### Table of minimum direct gap, electron affinity and ionisation energy for films with (110) faces

Calculations with RPBE in Quantum ESPRESSO 7.5 gave minimum direct gap, electron affinity and ionisation energy for 10 films with (110) faces, as tabulated below. Before the calculations, each structure was relaxed with PBEsol.

```
crystal,crystal structure,film,minimum direct gap (eV),electron affinity (eV),ionisation energy (eV)
ZnS(110),zinc blende,17.1 Å,2.52,3.44,5.961
ScCoTe(110),half-Heusler,8.4 Å,0.16,3.24,3.397
YVO4(110),I4_1/amd,5.0 Å,3.19,4.24,7.423
TiO2(110),I4_1/amd,9.3 Å,2.34,4.24,6.579
CsF(110),rock salt,8.5 Å,4.15,0.87,5.023
ZrHfO4(110),I4_1/a,3.6 Å,3.86,2.14,5.929
C(110),diamond,"5.0 Å, H-capped",2.25,1.19,3.438
NaBS2(110),P2_1/c,8.5 Å,2.10,2.91,4.998
CdTe(110),zinc blende,20.6 Å,1.21,3.92,5.133
CdSe(110),zinc blende,8.6 Å,1.50,4.09,5.588
```

The ionisation energy of ScCoTe(110) is 3.397 eV, close to 3.438 eV for C(110). Their electron affinity values, 3.24 eV and 1.19 eV, are clearly apart. Ionisation energy and electron affinity tend to rise together: where ionisation energy is higher, electron affinity is usually larger. Compare CsF(110) and ScCoTe(110): CsF(110) has the higher ionisation energy (5.023 eV, 3.397 eV), yet its electron affinity of 0.87 eV is smaller than that of ScCoTe(110), 3.24 eV.